This table covers 7 crystals with the Heusler structure. For each, it gives the Debye temperature and shear modulus. We calculated them with vdW-DF-C09 in SIESTA.

| crystal | elastic Debye temperature (K) | shear modulus (GPa) |
|---|---|---|
| Cs2HgTe | 120.79 | 9.46 |
| Cs2HgS | 130.97 | 9.83 |
| Cs2HgSe | 131.96 | 10.77 |
| LiMg2Ga | 365.75 | 24.09 |
| LiMg2Ag | 349.49 | 28.86 |
| MgScAg2 | 295.93 | 35.26 |
| LiMg2Zn | 467.49 | 39.03 |

Crystals with a higher Debye temperature mostly have a higher shear modulus as well. LiMg2Ga and MgScAg2 break the pattern. The Debye temperature is 365.75 K for LiMg2Ga and 295.93 K for MgScAg2. The shear modulus is 24.09 GPa for LiMg2Ga and 35.26 GPa for MgScAg2, so that of LiMg2Ga is lower. The series Cs2HgS 9.83 GPa, Cs2HgSe 10.77 GPa, Cs2HgTe 9.46 GPa changes one element down a group. Its shear modulus follows no single direction.